# Layer spacing and mean nearest-neighbour distance of sheets that contain tellurium: Calculated Values

The table lists the layer spacing and mean nearest-neighbour distance of 11 sheets that contain tellurium, calculated with rVV10 in the unnamed plane-wave code.

| crystal | form | layer spacing (Å) | mean nearest-neighbour distance (Å) |
|---|---|---|---|
| SnSb2Te4 | turned 180°, Te over Te | 15.14 | 3.1127 |
| SnBiSbTe4 | parallel, Te over Bi | 14.45 | 3.1340 |
| GeBi2Te3Se | turned 180°, Se over a deeper Te | 14.24 | 3.0181 |
| GeBiSbTe4 | 2 layers | 14.18 | 3.0438 |
| GaGeSbTe4 | parallel, Te over Sb | 13.90 | 2.9158 |
| GeSb2Te2S2 | 2 layers | 13.45 | 2.8374 |
| Si2Te | 3 layers | 10.15 | 2.4465 |
| MoTe2 | 4 layers | 7.12 | 2.7645 |
| WTeSe | parallel, Se over a hollow | 6.90 | 2.6455 |
| Zr2Te3Se | 3 layers | 6.71 | 2.8470 |
| ZrHfTeS3 | 2 layers | 6.29 | 2.6254 |

Crystals with a larger mean nearest-neighbour distance mostly have a larger layer spacing as well. Zr2Te3Se and Si2Te run against this tendency: Zr2Te3Se has the larger mean nearest-neighbour distance (2.8470 Å against 2.4465 Å), yet its layer spacing is smaller, 6.71 Å against 10.15 Å. GeSb2Te2S2 and Zr2Te3Se match closely in mean nearest-neighbour distance (2.8374 Å, 2.8470 Å) yet not in layer spacing (13.45 Å, 6.71 Å).